## Crystals that contain cadmium: calculated band gap, Young's modulus and elastic constant C13

We have now completed PBE calculations in VASP 6.6.1 for 10 crystals that contain cadmium, and the table below gives the resulting band gap, Young's modulus and elastic constant C13 for each of them.

```
crystal     structure  band gap (eV)  Young's modulus (GPa)  C13 (GPa)
ZnCd2HgTe4       P3m1           0.16                  37.42      22.65
Mg2CdAsCl3     P4/mmm           0.00                  70.10      30.39
Ca2ZnCdS4      P4/mmm           0.00                  90.08      35.14
Zn4CdSeS4         R3m           0.69                  69.46      37.18
Zn2Cd2SeS3       P3m1           1.08                  57.72      37.20
Zn2CdS3          P3m1           1.39                  68.03      38.66
SrCdF4         P4/mmm           3.90                  57.43      49.10
MgZnCd2S4         I-4           1.76                  56.34      49.69
Mg2ZnCdS4       I-42m           2.28                  57.69      49.71
ZrCdO3            R32           2.39                 104.27      87.27
```

In most cases, the crystals whose band gap is larger are also those whose elastic constant C13 is higher. Against this trend, SrCdF4 combines a larger band gap than Mg2ZnCdS4 (3.90 eV versus 2.28 eV) with an elastic constant C13 that is lower (49.10 GPa versus 49.71 GPa).

Not all of the crystals considered here are necessarily accessible in practice, as calculations of this kind cannot show that, and some exist only on paper.